For 10 crystals that contain antimony, the Poisson's ratio, transverse speed of sound and mean nearest-neighbour distance were calculated with PBE using the unnamed plane-wave code, and the results are collected in the following table.

```json
[
  {"crystal": "GaIn3Sb2As2 (Fmm2)", "Poisson's ratio": 0.2706, "transverse speed of sound (km/s)": 2.1, "mean nearest-neighbour distance (Å)": 2.64},
  {"crystal": "GaAlSb2 (C2/m)", "Poisson's ratio": 0.2664, "transverse speed of sound (km/s)": 2.2, "mean nearest-neighbour distance (Å)": 2.86},
  {"crystal": "Li2TaSbO6 (R3)", "Poisson's ratio": 0.2021, "transverse speed of sound (km/s)": 4.0, "mean nearest-neighbour distance (Å)": 1.98},
  {"crystal": "Al4SbAs2P (Pmm2)", "Poisson's ratio": 0.2544, "transverse speed of sound (km/s)": 3.3, "mean nearest-neighbour distance (Å)": 2.46},
  {"crystal": "Na3SbSe3S (R3m)", "Poisson's ratio": 0.3456, "transverse speed of sound (km/s)": 1.3, "mean nearest-neighbour distance (Å)": 2.62},
  {"crystal": "InAlSb2 (P-4m2)", "Poisson's ratio": 0.2650, "transverse speed of sound (km/s)": 2.2, "mean nearest-neighbour distance (Å)": 2.75},
  {"crystal": "AlSbO3 (cubic perovskite)", "Poisson's ratio": 0.2509, "transverse speed of sound (km/s)": 4.3, "mean nearest-neighbour distance (Å)": 2.04},
  {"crystal": "Ga2SbAs (Pmc2_1)", "Poisson's ratio": 0.2391, "transverse speed of sound (km/s)": 2.5, "mean nearest-neighbour distance (Å)": 2.54},
  {"crystal": "GaIn2SbAs2 (P3m1)", "Poisson's ratio": 0.2714, "transverse speed of sound (km/s)": 2.2, "mean nearest-neighbour distance (Å)": 2.65},
  {"crystal": "Li4GaBSb2 (R-3m)", "Poisson's ratio": 0.2385, "transverse speed of sound (km/s)": 2.3, "mean nearest-neighbour distance (Å)": 2.71}
]
```

The Poisson's ratio and the transverse speed of sound broadly move in opposite directions. Where the Poisson's ratio is higher, the transverse speed of sound is usually lower. Comparing Al4SbAs2P with Li4GaBSb2 shows a departure from the tendency: Al4SbAs2P has the higher Poisson's ratio (0.2544 versus 0.2385) but the higher transverse speed of sound (3.3 km/s versus 2.3 km/s). The two ends of the range in Poisson's ratio are marked by Na3SbSe3S, with 0.3456, and by Li2TaSbO6, with 0.2021.